### Minimum optical phonon frequency and longitudinal speed of sound of crystals of three elements

This entry collects calculated values of the minimum optical phonon frequency and longitudinal speed of sound for 10 crystals of three elements. All calculations were carried out in UPET at the PET-OMAD-S level.

| crystal | structure | min. optical phonon at Γ (cm⁻¹) | longitudinal speed of sound (km/s) |
|---|---|---|---|
| AuSbS2 | R-3m | 82.32 | 3.602 |
| GaIn2Sb3 | I-4m2 | 44.30 | 3.608 |
| VWGe2 | Pmm2 | 106.10 | 5.122 |
| AlInP2 | P-4m2 | 88.70 | 5.649 |
| TaNbP2 | Cm | 124.78 | 5.991 |
| Ti2IN | P-6m2 | 156.94 | 6.027 |
| TaNb2C3 | P-3m1 | 98.15 | 6.804 |
| NbAlC2 | P-6m2 | 201.77 | 7.930 |
| Si3Ge3N8 | Cc | 124.04 | 8.855 |
| B3AsN2 | I-4m2 | 277.64 | 10.681 |

- With 277.64 cm⁻¹, B3AsN2 shows the highest minimum optical phonon frequency of the set, while GaIn2Sb3, with 44.30 cm⁻¹, shows the lowest.
- In general, a higher minimum optical phonon frequency goes together with a higher longitudinal speed of sound in this set, although the relation is not strict.
- TaNbP2 and TaNb2C3 illustrate that the relation is not strict: TaNbP2 has the higher minimum optical phonon frequency of the two (124.78 cm⁻¹ against 98.15 cm⁻¹), yet the lower longitudinal speed of sound (5.991 km/s against 6.804 km/s).